## Computed volume per atom, density of states near the Fermi level, formation energy and lattice parameter c of crystals of space group P-6m2 that contain carbon

The following volume per atom, density of states near the Fermi level, formation energy and lattice parameter c values were obtained from unnamed-code calculations with HSE06. The set comprised 8 crystals of space group P-6m2 that contain carbon. The results said nothing about whether all of these crystals could be made. Several were purely hypothetical.

| crystal | volume per atom (Å³) | DOS within 0.2 eV of the Fermi level (states/eV per atom) | formation energy (eV/atom) | c (Å) |
|---|---|---|---|---|
| Nb4WC2N3 | 10.700 | 0.3 | -0.872 | 14.237 |
| Nb5C2N3 | 10.906 | 0.3 | -0.889 | 14.224 |
| Nb4MoC2N3 | 10.671 | 0.3 | -0.868 | 14.213 |
| Ta2W3C5 | 10.694 | 0.3 | -0.227 | 14.200 |
| W3Mo2C5 | 10.224 | 0.1 | -0.203 | 14.084 |
| Nb4VC2N3 | 10.473 | 0.4 | -0.847 | 13.991 |
| V2W3C5 | 9.807 | 0.3 | -0.177 | 13.718 |
| Ti5C2N3 | 9.961 | 0.4 | -0.979 | 13.384 |

A larger volume per atom mostly went together with a larger lattice parameter c. Nb5C2N3 and Nb4WC2N3 went against this trend. Nb5C2N3 had the larger volume per atom of the two (10.906 Å³ against 10.700 Å³), yet its lattice parameter c was smaller: 14.224 Å against 14.237 Å. A mean lattice parameter c of 14.166 Å was found for the 4 crystals that contain niobium, compared with 13.846 Å for the remainder. Nb4WC2N3 came out with the largest lattice parameter c, 14.237 Å. At the other end, Ti5C2N3 gave 13.384 Å.